## Calculated distance to the site's neighbours, change in volume per atom and substitution energy of bismuth-doped crystals

Here the calculated distance to the site's neighbours, change in volume per atom and substitution energy are shown for 11 bismuth-doped crystals. The values come from PET-MAD-S 1.6 calculations carried out in UPET 0.3.1.

| crystal | crystal structure | defect | mean distance to neighbours (Å) | change in volume (%) | substitution energy (eV) |
|---|---|---|---|---|---|
| NbTe2 | C2/m | Bi-doped, cell of 27 atoms | 2.92 | -1.1 | 1.3 |
| BaYAgTe3 | Cmcm | Bi-doped, cell of 36 atoms | 3.01 | 0.2 | 2.1 |
| La4Sb3 | I-43d | Bi-doped, cell of 28 atoms | 3.39 | 0.4 | 0.4 |
| Si7Sn | Amm2 | Bi-doped, cell of 32 atoms | 2.62 | 0.5 | 0.9 |
| Ge2Sb2Te5 | Cm | Bi-doped, cell of 36 atoms | 3.14 | 0.6 | -0.3 |
| AuPdSn8 | C222 | Bi-doped, cell of 30 atoms | 3.05 | 0.8 | 0.2 |
| CuRh2Se4 | spinel | Bi-doped, cell of 28 atoms | 2.67 | 1.5 | 1.0 |
| BAs | zinc blende | Bi-doped, cell of 54 atoms | 2.26 | 1.7 | 2.5 |
| Cu2HgSnTe4 | I-42m | Bi-doped, cell of 32 atoms | 3.04 | 1.9 | 1.0 |
| SiGe6 | C2/m | Bi-doped, cell of 28 atoms | 2.69 | 3.1 | 1.3 |
| TiN | rock salt | Bi-doped, cell of 32 atoms | 2.29 | 4.4 | 8.9 |

Across most of the table, the crystals with a higher substitution energy are the ones with a smaller distance to the site's neighbours. One exception is Bi-doped BaYAgTe3 compared with Bi-doped Si7Sn: its substitution energy is higher, 2.1 eV against 0.9 eV, but its distance to the site's neighbours of 3.01 Å is larger than the 2.62 Å of Bi-doped Si7Sn. All defects considered here are neutral. Their energies refer to atoms exchanged with the pure elements.